# Calculated defect formation energy, density of states near the Fermi level and maximum shift of a host atom for nitrogen interstitials

Here you find calculated defect formation energy, density of states near the Fermi level and maximum shift of a host atom for 8 nitrogen interstitials. The method is PBEsol, and the program is the unnamed code.

| crystal | crystal structure | defect | defect formation energy (eV) | DOS within 0.4 eV of the Fermi level (states/eV per atom) | max. shift of a host atom (Å) |
|---|---|---|---|---|---|
| Rh | fcc | N interstitial, cell of 28 atoms | 1.6 | 1.322 | 0.10 |
| Os | hcp | N interstitial, +1.5% biaxial strain in the (0001) plane, cell of 37 atoms | 2.8 | 0.578 | 0.13 |
| Ti5Ge3 | P6_3/mcm | N interstitial, cell of 33 atoms | −4.1 | 0.702 | 0.13 |
| ThGa | Pnma | N interstitial, cell of 33 atoms | −2.3 | 0.821 | 0.17 |
| Cu3Sn | P6_3/mmc | N interstitial, cell of 25 atoms | 2.3 | 0.314 | 0.28 |
| TiW | P2_1/m | N interstitial, cell of 33 atoms | −2.8 | 1.085 | 0.31 |
| In3Cu8Sn | R3m | N interstitial, cell of 37 atoms | 2.3 | 0.263 | 0.39 |
| NiPdSi2 | Pmn2_1 | N interstitial, cell of 33 atoms | 1.5 | 0.270 | 0.76 |

The N interstitial in NiPdSi2 has the largest maximum shift of a host atom in the table, with 0.76 Å. The N interstitial in Rh has the smallest maximum shift of a host atom, with 0.10 Å. Crystals with a higher density of states near the Fermi level tend to have a smaller maximum shift of a host atom. Take the N interstitial in TiW and the N interstitial in Os. The density of states near the Fermi level of the N interstitial in TiW is higher (1.085 states/eV per atom vs. 0.578 states/eV per atom), but its maximum shift of a host atom is larger (0.31 Å vs. 0.13 Å). This goes against the trend.